The following table contains formation energy and band gap for 7 crystals of space group I-4m2 that contain nitrogen. The values were calculated with ABINIT at the PBE level. The mean atomic mass is not a result of the calculations but follows directly from the formula.

```
crystal    mean atomic mass (u)  formation energy (eV/atom)  band gap (eV)
AlGa2As2N                  55.0                      −0.182           0.00
Al5As2N3                   32.7                      −0.722           0.00
In5As2N3                   76.6                       0.149           0.00
Al2InP2N                   40.8                      −0.454           0.26
Al2GaP2N                   33.3                      −0.590           0.37
YSc2InN4                   43.7                      −1.261           0.80
AlB2N3                     15.1                      −0.989           3.23
```

The band gap is mostly smaller where the formation energy is higher. An exception is formed by Al2InP2N and Al5As2N3: the formation energy of Al2InP2N (−0.454 eV/atom) is higher than that of Al5As2N3 (−0.722 eV/atom), yet its band gap (0.26 eV) is larger than that of Al5As2N3 (0.00 eV). The mean band gap amounts to 0.00 eV among the 3 crystals that contain arsenic and to 1.17 eV among the rest. Measured band gaps are usually larger than those calculated with PBE.